# Computed minimum direct gap and electron affinity, films that contain titanium

I ran r2SCAN calculations in VASP for 6 films that contain titanium and collected their minimum direct gap and electron affinity in the table below. I did not relax the structures with the method used for these numbers. They were relaxed with PBEsol first.

| crystal | crystal structure | film | minimum direct gap (eV) | electron affinity (eV) |
|---|---|---|---|---|
| CaTiO3(001) | Pnma | 5.3 Å | 3.6 | 2.8 |
| TiO2(001) | – | 9 Å, O at the surface | 3.2 | 3.9 |
| TiGeO4(100) | Pmn2_1 | 8.7 Å | 2.7 | 4.1 |
| ZrTiS4(010) | P2_1/m | 7.3 Å | 1.3 | 5.1 |
| Ti3Sn3Se2S10(110) | – | 8 Å, Se at the surface | 0.8 | 5.5 |
| Ti3Se2O4(001) | – | 7 Å, Se at the surface | 0.8 | 5.6 |

As a rule in this table, a larger minimum direct gap goes together with a smaller electron affinity. Ti3Se2O4(001) has the largest electron affinity in the table, 5.6 eV, and CaTiO3(001) has the smallest electron affinity, 2.8 eV.